**Computed minimum optical phonon frequency, maximum zone-centre phonon frequency without LO shift and density of crystals that contain lutetium**

The minimum optical phonon frequency, maximum zone-centre phonon frequency without LO shift and density shown here for 13 crystals that contain lutetium were obtained by calculation, with SevenNet-0 as the method and SevenNet 0.13.0 as the program.

| crystal | structure | min. optical phonon at Γ (cm⁻¹) | max. phonon at Γ, no LO shift (cm⁻¹) | density (g/cm³) |
|---|---|---|---|---|
| Lu2GaPt8Sb | R3m | −55 | 250.05 | 15.81 |
| LuTaO4 | P-4m2 | −122 | 678.20 | 10.42 |
| GdLuO3 | P3m1 | 94 | 506.82 | 9.29 |
| LaLuMgO4 | I4mm | −140 | 758.66 | 7.44 |
| LuScTe2 | R-3m | 76 | 192.17 | 7.40 |
| LuTaSiGeO8 | I-4m2 | 106 | 884.84 | 7.04 |
| LuNbO4 | Cmmm | −106 | 743.89 | 6.99 |
| La2LuY3O9 | Cm | 60 | 571.75 | 6.44 |
| LaLuSc2O6 | R32 | −158 | 664.78 | 6.36 |
| LuScAl2O6 | R32 | −198 | 746.67 | 6.21 |
| LuScAl2O6 | Pmma | −170 | 763.74 | 6.16 |
| LuScAlInO6 | R3 | 105 | 616.63 | 5.92 |
| BaLuAl4Ge4 | P2/m | 23 | 279.59 | 5.14 |

No crystal in the table exceeds Lu2GaPt8Sb in density, which reaches 15.81 g/cm³ there, and none falls below BaLuAl4Ge4, at 5.14 g/cm³. Knowing the density of a crystal in this table tells us little about its maximum zone-centre phonon frequency without LO shift.

Any negative frequency listed below represents an imaginary one. So wherever such a value appears, the structure is not stable in the form considered.